## Elastic constant C13, Debye temperature, formation energy and elastic constant C44 for crystals that contain nickel: calculated values

For 18 crystals that contain nickel, the elastic constant C13, Debye temperature, formation energy and elastic constant C44 were calculated with PET-OMat-S, using UPET, and are collected in the following table.

| crystal | C13 (GPa) | elastic Debye temperature (K) | formation energy (eV/atom) | C44 (GPa) |
|---|---|---|---|---|
| CdNi2Cu2Ge (P-6m2) | 71 | 235 | 0.021 | 10.7 |
| In2Ni (I4/mcm) | 44 | 199 | −0.120 | 21.4 |
| CoNi2Sn6 (I4/mmm) | 50 | 232 | −0.143 | 21.8 |
| NiAuSb2 (P-3m1) | 67 | 210 | −0.184 | 25.0 |
| MgNi4S6 (R-3) | 79 | 348 | −0.420 | 25.8 |
| Co5NiAg6 (P3m1) | 76 | 283 | 0.294 | 29.1 |
| LaNiAg (P-62m) | 64 | 206 | −0.292 | 30.6 |
| NiCu5Sn6 (R-3) | 57 | 248 | −0.065 | 41.7 |
| Al2NiAg (P-6m2) | 63 | 343 | −0.257 | 44.5 |
| NiCu2AuSn2 (I4mm) | 92 | 237 | −0.085 | 52.3 |
| Co2NiRuSi8 (R3m) | 123 | 424 | −0.388 | 53.3 |
| TiNi4As2 (P4_2/mnm) | 140 | 369 | −0.412 | 64.8 |
| CoNi2Cu (R3m) | 104 | 451 | 0.037 | 68.0 |
| MnNi6Pt5 (P4/mmm) | 161 | 331 | −0.094 | 106.6 |
| NiRu3 (P-6m2) | 155 | 487 | 0.069 | 113.8 |
| Al3CoNiRh (P4mm) | 141 | 501 | −0.764 | 116.6 |
| Fe5Ni4Pt (P4/mmm) | 81 | 436 | −0.071 | 119.7 |
| Co2NiRh (P4/mmm) | 81 | 456 | 0.056 | 139.1 |

Where the Debye temperature is higher, the elastic constant C44 is mostly higher too. This does not hold for MgNi4S6 and NiCu2AuSn2. The Debye temperature of MgNi4S6 is higher (348 K against 237 K), but its elastic constant C44 is lower, at 25.8 GPa against 52.3 GPa. It should be kept in mind that these calculations do not establish whether every crystal listed can be made. Some are known only on paper.